Band gap and lattice parameter a of crystals of space group Pmm2 that contain bromine

The 6 crystals of space group Pmm2 that contain bromine in the following table were each treated with PBE in Quantum ESPRESSO, and the table shows the calculated band gap and lattice parameter a.

| crystal | band gap (eV) | a (Å) |
|---|---|---|
| Hg4PTe2Br | 0.0 | 4.5603 |
| Cd4PTe2Br | 0.3 | 4.5574 |
| Mg4PTe2Br | 1.3 | 4.4731 |
| BaPbAsBr | 0.2 | 4.4553 |
| Zn4PTe2Br | 0.8 | 4.2145 |
| MgCuPBr | 0.0 | 3.5695 |

No clear trend links the lattice parameter a to the band gap in these results. Although the lattice parameter a of Mg4PTe2Br (4.4731 Å) is almost equal to that of BaPbAsBr (4.4553 Å), their band gaps differ clearly, at 1.3 eV and 0.2 eV. The lattice parameter a increases steadily along the series Zn4PTe2Br 4.2145 Å, Cd4PTe2Br 4.5574 Å, Hg4PTe2Br 4.5603 Å, in which a single element is replaced by the next one down its group.